Computed defect formation energy and outward shift of the neighbours of point defects in crystals that contain germanium

I ran rev-vdW-DF2 calculations in VASP for 11 point defects in crystals that contain germanium, and the table gives their defect formation energy and outward shift of the neighbours.

| crystal | crystal structure | defect | defect formation energy (eV) | mean outward shift of neighbours (Å) |
|---|---|---|---|---|
| GeSb2S4 | R3m | Sb-on-S antisite (site 1 of 4), cell of 28 atoms | 1.2 | 0.062 |
| GeSb2Te2Se2 | R3m | Te vacancy (next to 6 Sb), cell of 27 atoms | 1.6 | −0.153 |
| Sc2Ge2Te5 | P-3m1 | Ge-on-Sc antisite, cell of 36 atoms | 2.8 | 0.029 |
| Ge2BiSbS5 | R3m | Sb-on-Bi antisite, cell of 36 atoms | 0.1 | −0.045 |
| GaGe2SbTe5 | P3m1 | Te vacancy (next to 3 Ga and 3 Ge), cell of 35 atoms | 1.2 | 0.119 |
| GeSb2Te2S2 | R3m | Sb vacancy (site 1 of 2), cell of 27 atoms | 0.8 | 0.083 |
| GeBiSbSe4 | R3m | Bi vacancy, cell of 27 atoms | 2.0 | −0.004 |
| Ge2SbAsTe5 | P3m1 | Te vacancy (next to 3 As and 3 Ge), cell of 35 atoms | 2.0 | −0.035 |
| GeSe | R3m | Se-on-Ge antisite, cell of 32 atoms | 1.9 | 0.211 |
| GeSnO2 | P4/nmm | Ge-on-Sn antisite, −0.75% biaxial strain in the (001) plane, cell of 32 atoms | 0.4 | −0.062 |
| GeBi2Te4 | R-3m | Bi vacancy, cell of 27 atoms | 2.2 | −0.039 |

The defect formation energy is highest for the Ge-on-Sc antisite in Sc2Ge2Te5 (2.8 eV) and lowest for the Sb-on-Bi antisite in Ge2BiSbS5 (0.1 eV). Across the table, the defect formation energy and the outward shift of the neighbours vary without a clear pattern between them. The mean defect formation energy is 0.7 eV for the 3 crystals that contain sulfur and 1.8 eV for all other crystals in the table. All defects here are neutral. Their energies refer to atoms exchanged with the pure elements.